Table of mean nearest-neighbour distance, electron affinity and ionisation energy for films with (001) faces that contain nitrogen

Listed are 11 films with (001) faces that contain nitrogen. For each, mean nearest-neighbour distance, electron affinity and ionisation energy were calculated with PBEsol, using VASP.

```
crystal,crystal structure,film,mean nearest-neighbour distance (Å),electron affinity (eV),ionisation energy (eV)
NbNO(001),P2_1/c,7.6 Å,1.9268,5.3,6.88
AlGaInN3(001),P2_1,14.7 Å,1.9166,4.5,6.15
Sb3N5(001),Cmcm,15.6 Å,2.0417,5.5,5.76
Sc3Al2N5(001),–,"11 Å, Al at the surface",2.0992,5.2,5.37
AlN(001),rock salt,6.1 Å,2.0084,1.7,4.94
Y2ScN3(001),–,"15 Å, Sc at the surface",2.2700,4.3,4.31
ScGaN2(001),Fd-3m,6.5 Å,2.1325,2.8,4.25
ScInN2(001),I4_1/amd,4.5 Å,2.1921,3.8,3.88
Sc2GaN3(001),I4/mmm,19.7 Å,2.1301,3.3,3.51
LuN(001),rock salt,9.4 Å,2.2684,3.2,3.32
YN(001),rock salt,12.1 Å,2.3532,3.2,3.27
```

- Among the crystals listed, ionisation energy is highest for NbNO(001) and lowest for YN(001), with 6.88 eV and 3.27 eV respectively.
- Crystals with a larger mean nearest-neighbour distance tend to have a lower ionisation energy.
- One exception: mean nearest-neighbour distance is 2.2700 Å for Y2ScN3(001) and 2.1301 Å for Sc2GaN3(001), while ionisation energy is 4.31 eV for Y2ScN3(001) and 3.51 eV for Sc2GaN3(001), so the ionisation energy of Y2ScN3(001) is higher despite its larger mean nearest-neighbour distance.